Computed distance to the site's neighbours and change in volume per atom for point defects in crystals that contain mercury

The table collects PET-MAD-S 1.6 results from UPET for the distance to the site's neighbours and change in volume per atom of 8 point defects in crystals that contain mercury.

| crystal | crystal structure | defect | mean distance to neighbours (Å) | change in volume (%) |
|---|---|---|---|---|
| LaHg | P4/mmm | 6.25% Cd, +3% biaxial strain in the (001) plane | 3.602 | 0.1 |
| CaHgBi | half-Heusler | Mg-doped, cell of 24 atoms | 3.143 | 0.7 |
| LiHg3 | P6_3/mmc | 16.7% Mg, +1.2% biaxial strain in the (0001) plane | 3.132 | 0.1 |
| HgP2 | P6_3/mmc | 25% Ag | 3.091 | −5.7 |
| Cd3HgSe2S2 | Pmm2 | I-doped, cell of 32 atoms | 3.037 | 1.6 |
| MgHgTe2 | R3m | Ag-doped, cell of 28 atoms | 2.775 | −0.8 |
| Cd3HgTe4 | R3m | 25% As | 2.653 | −5.9 |
| Hg5TeS4 | I-4m2 | 12.5% As | 2.546 | 1.3 |

The distance to the site's neighbours ranges from 2.546 Å for Hg5TeS4 with 12.5% As to 3.602 Å for LaHg with 6.25% Cd. Across the table, the change in volume per atom does not follow the distance to the site's neighbours in any clear way. LiHg3 with 16.7% Mg and HgP2 with 25% Ag have nearly the same distance to the site's neighbours (3.132 Å and 3.091 Å), but their change in volume per atom differs clearly (0.1 % against −5.7 %). The mean distance to the site's neighbours is 2.658 Å among the 3 crystals that contain tellurium and 3.201 Å among the others.